## Band gaps of crystals that contain oxygen

Calculated values (revTPSS, VASP 6.6.1) of the band gaps are listed for 10 crystals that contain oxygen. Before these calculations, the structures had been relaxed with PBEsol. Mean atomic mass: taken from the formula, not from the calculations.

```
crystal      structure  mean atomic mass (u)  band gap (eV)
Si3GeO8           P3m1                 23.74            5.1
AlInO3             R3c                 37.96            2.5
WSnO5           Pmc2_1                 54.65            1.5
La4CuPtO8         Cmmm                 67.30            0.0
HfNbPb2O6       P4/mmm                 78.18            0.0
SiGeO4         P-42_1m                 27.45            3.1
Sn2Pb4P2O13       Imm2                 63.63            0.9
TaNbBi2O8           Pm                 68.32            2.1
Sr2TiNbO6       P4/mmm                 41.20            0.0
CaTiO3            Pnma                 27.19            2.5
```

The 3 crystals that contain niobium have a mean band gap of 0.7 eV, the others one of 2.2 eV. The mean atomic mass tends to be lower where the band gap is larger. An exception: the band gap of TaNbBi2O8 is larger than that of Sr2TiNbO6 (2.1 eV against 0.0 eV), but its mean atomic mass is higher (68.32 u against 41.20 u).